**Crystals with the wurtzite structure: band gaps**

Calculated values of band gaps for 13 crystals with the wurtzite structure are collected in the table. The calculations used PBE in Elk 10.4.9. All structures come from an earlier relaxation with PBEsol, a different method. Unlike the other columns, the mean atomic mass comes from the formula, not from the calculations.

| crystal | mean atomic mass (u) | band gap (eV) |
|---|---|---|
| ZnS | 48.72 | 2.29 |
| MgO | 20.15 | 3.50 |
| LiBr | 43.42 | 5.01 |
| AlSb | 74.37 | 1.01 |
| CdO | 64.20 | 0.00 |
| MgS | 28.18 | 3.47 |
| NiSe | 68.83 | 0.00 |
| AgI | 117.39 | 1.37 |
| AlP | 28.98 | 1.94 |
| SiGe | 50.36 | 0.45 |
| GaSn | 94.22 | 0.00 |
| InAs | 94.87 | 0.00 |
| BeSe | 43.99 | 3.24 |

In most cases, the mean atomic mass is lower where the band gap is larger. Against the trend, the mean atomic mass of AgI (117.39 u) is higher than that of CdO (64.20 u), even though the band gap of AgI is larger, 1.37 eV against 0.00 eV.